A table of computed formation energy and density for crystals of space group P3m1

The table lists 15 crystals of space group P3m1 with their formation energy and density. We calculated these values with PBE, using the unnamed code.

| crystal | formation energy (eV/atom) | density (g/cm³) |
|---|---|---|
| Zr2NbW3N6 | -0.619 | 11.55 |
| ZnHgO2 | -0.739 | 8.28 |
| Ta2Nb5VN8 | -0.761 | 7.97 |
| LaErO3 | -3.318 | 7.78 |
| Ge2SnPb3C2 | 0.919 | 7.48 |
| HgSn2Te2Se | -0.215 | 7.16 |
| GaInCuAgO4 | -1.122 | 6.53 |
| Ge13Pb3 | 0.161 | 5.96 |
| GaInSb2 | -0.110 | 5.35 |
| Ti2NbAlC2 | -0.776 | 5.09 |
| Y2GaN3 | -1.024 | 4.95 |
| CsK3Pt2C4 | -0.128 | 4.36 |
| BSbP2 | 0.214 | 4.00 |
| NbSi5C6 | -0.123 | 3.80 |
| Li2ClF | -2.324 | 1.82 |

We find no clear trend between the formation energy and the density. The mean density is 8.16 g/cm³ over the 3 crystals that contain nitrogen. It is 5.63 g/cm³ over the remaining crystals. Zr2NbW3N6 has the highest density in the table, at 11.55 g/cm³. Li2ClF has the lowest, at 1.82 g/cm³.